**Volume per atom and formation energy for a set of crystals of space group P3m1 that contain arsenic**

In the table below, 12 crystals of space group P3m1 that contain arsenic are listed together with their volume per atom and formation energy, which were calculated with SevenNet-l3i5 using SevenNet. The mean atomic mass in the table is not a result of the calculations but follows from the formula.

| crystal | mean atomic mass (u) | volume per atom (Å³) | formation energy (eV/atom) |
|---|---|---|---|
| Ga3SbAsP | 72.80 | 24.457 | −0.2628 |
| MgSnAs2 | 73.21 | 28.463 | −0.2784 |
| Li2AlGa2As | 42.54 | 18.238 | −0.2770 |
| Al2GaSb2As | 73.69 | 28.237 | −0.2190 |
| AgAsSe2 | 85.18 | 28.015 | −0.0460 |
| Al3SbAsP | 51.43 | 24.630 | −0.3896 |
| AlB2Sb2As | 61.17 | 19.744 | 0.1310 |
| GaInAsP | 72.61 | 25.240 | −0.2893 |
| GaAlAs2 | 61.64 | 23.692 | −0.4162 |
| Ce2AsN | 92.29 | 24.939 | −1.0255 |
| In3SbAsP | 95.35 | 30.865 | −0.1644 |
| Ga6As5P | 68.66 | 23.225 | −0.3574 |

In this set of crystals, the mean atomic mass shows no clear dependence on the formation energy. MgSnAs2 and Li2AlGa2As have nearly the same formation energy (−0.2784 eV/atom and −0.2770 eV/atom), but clearly different values of the mean atomic mass (73.21 u and 42.54 u).